In the following table, 16 crystals of space group R3m that contain antimony are compared by their elastic constant C11, elastic constant C13 and minimum optical phonon frequency. These values come from calculations with PET-OMat-S in UPET 0.3.1.

| crystal | C11 (GPa) | C13 (GPa) | min. optical phonon at Γ (cm⁻¹) |
|---|---|---|---|
| MgIrSb2 | 29.46 | 45.09 | 10.48 |
| GaInBiSb | 57.99 | 20.18 | 23.98 |
| GaIn4Sb5 | 65.91 | 22.24 | 22.49 |
| In5Sb4As | 67.55 | 21.90 | 20.32 |
| Al2Ga3Bi2Sb3 | 77.40 | 18.63 | 28.67 |
| Al6InSb7 | 84.79 | 24.09 | 25.05 |
| Al3Ga4Sb7 | 90.40 | 22.70 | 25.79 |
| Al4Ga3Sb5As2 | 92.44 | 24.86 | 28.28 |
| Al2In5Sb2P5 | 94.05 | 30.09 | 25.70 |
| Al4Sb3As | 95.91 | 26.16 | 27.53 |
| Al5In2Sb2As5 | 99.58 | 30.87 | 27.70 |
| Al2Ga3Sb2P3 | 106.05 | 32.96 | 37.28 |
| Ga4SbAsP2 | 110.17 | 29.29 | 42.01 |
| Mn2NiAuSb2 | 125.09 | 67.17 | 54.92 |
| Fe2Pt2SnSb | 159.91 | 96.29 | 49.63 |
| AlBSbN | 217.02 | 39.38 | 82.82 |

AlBSbN has the highest minimum optical phonon frequency in the table (82.82 cm⁻¹), while the lowest minimum optical phonon frequency belongs to MgIrSb2 (10.48 cm⁻¹). On the whole, the elastic constant C11 tends to be higher where the minimum optical phonon frequency is higher. Al2Ga3Bi2Sb3 departs from this tendency: its minimum optical phonon frequency is higher than that of Al2In5Sb2P5 (28.67 cm⁻¹ against 25.70 cm⁻¹), yet its elastic constant C11 is lower (77.40 GPa against 94.05 GPa).